### Transverse speed of sound and shear modulus of crystals of space group I4mm

We calculate the transverse speed of sound and shear modulus of 7 crystals of space group I4mm with PBEsol in the unnamed code and collect the values in the table below.

| crystal | transverse speed of sound (km/s) | shear modulus (GPa) |
|---|---|---|
| Ta2V2Si4As3P | 3.75 | 110.17 |
| Ta4Cr3RuN4 | 3.72 | 179.39 |
| Th4SeS3O4 | 2.73 | 68.16 |
| LaBiTeO2 | 2.03 | 33.71 |
| Th4Se3SO4 | 2.64 | 66.47 |
| ZrTaCu | 1.75 | 33.57 |
| SrPdGe3 | 2.24 | 34.00 |

- The shear modulus ranges from 33.57 GPa for ZrTaCu to 179.39 GPa for Ta4Cr3RuN4.
- The table shows a tendency for the shear modulus to increase with the transverse speed of sound.
- Compare Ta2V2Si4As3P with Ta4Cr3RuN4: Ta2V2Si4As3P has the higher transverse speed of sound (3.75 km/s versus 3.72 km/s) but the lower shear modulus (110.17 GPa versus 179.39 GPa).
- Nearly equal transverse speeds of sound, 3.75 km/s for Ta2V2Si4As3P and 3.72 km/s for Ta4Cr3RuN4, come with shear moduli that differ clearly, 110.17 GPa and 179.39 GPa.
- We split the table: the 3 crystals that contain tantalum average 107.71 GPa in shear modulus, the others 50.59 GPa.